**Crystals that contain silicon: shear modulus, formation energy, elastic constant C12 and elastic constant C44**

The table lists shear modulus, formation energy, elastic constant C12 and elastic constant C44 for 10 crystals that contain silicon. All values were calculated with MACE-MPA-0 in MACE 0.3.16.

```json
[
  {"crystal": "Co2Ni2PtSi10", "structure": "R3m", "shear modulus (GPa)": 48.0, "formation energy (eV/atom)": -0.43, "C12 (GPa)": 133, "C44 (GPa)": 42.3},
  {"crystal": "MgSiN2", "structure": "P3m1", "shear modulus (GPa)": 43.3, "formation energy (eV/atom)": -0.88, "C12 (GPa)": 89, "C44 (GPa)": 25.2},
  {"crystal": "NbSi3Ge2C2", "structure": "P3m1", "shear modulus (GPa)": 40.0, "formation energy (eV/atom)": 0.06, "C12 (GPa)": 101, "C44 (GPa)": 23.0},
  {"crystal": "VCr3Si4", "structure": "R3", "shear modulus (GPa)": 91.0, "formation energy (eV/atom)": -0.35, "C12 (GPa)": 109, "C44 (GPa)": 96.8},
  {"crystal": "MnCoRuSi", "structure": "F-43m", "shear modulus (GPa)": 103.5, "formation energy (eV/atom)": -0.42, "C12 (GPa)": 160, "C44 (GPa)": 127.2},
  {"crystal": "NbCrSiC", "structure": "P4/mmm", "shear modulus (GPa)": 54.0, "formation energy (eV/atom)": 0.15, "C12 (GPa)": 226, "C44 (GPa)": 9.0},
  {"crystal": "PdPt5Si5Ge", "structure": "Pmm2", "shear modulus (GPa)": 65.1, "formation energy (eV/atom)": -0.54, "C12 (GPa)": 145, "C44 (GPa)": 64.3},
  {"crystal": "Ni4Si3Sn", "structure": "R3", "shear modulus (GPa)": 25.3, "formation energy (eV/atom)": -0.27, "C12 (GPa)": 113, "C44 (GPa)": 11.3},
  {"crystal": "SnSiO3", "structure": "cubic perovskite", "shear modulus (GPa)": 63.0, "formation energy (eV/atom)": -1.82, "C12 (GPa)": 178, "C44 (GPa)": 161.3},
  {"crystal": "GdCo2SiGe", "structure": "I4mm", "shear modulus (GPa)": 74.9, "formation energy (eV/atom)": -0.71, "C12 (GPa)": 75, "C44 (GPa)": 88.9}
]
```

Of all the crystals here, NbCrSiC has the highest elastic constant C12. Its value is 226 GPa. The lowest elastic constant C12 is that of GdCo2SiGe, 75 GPa. Elastic constant C12 and shear modulus do not follow each other in any clear way in this set. These results say nothing about whether the crystals can all be made. Some are known only on paper.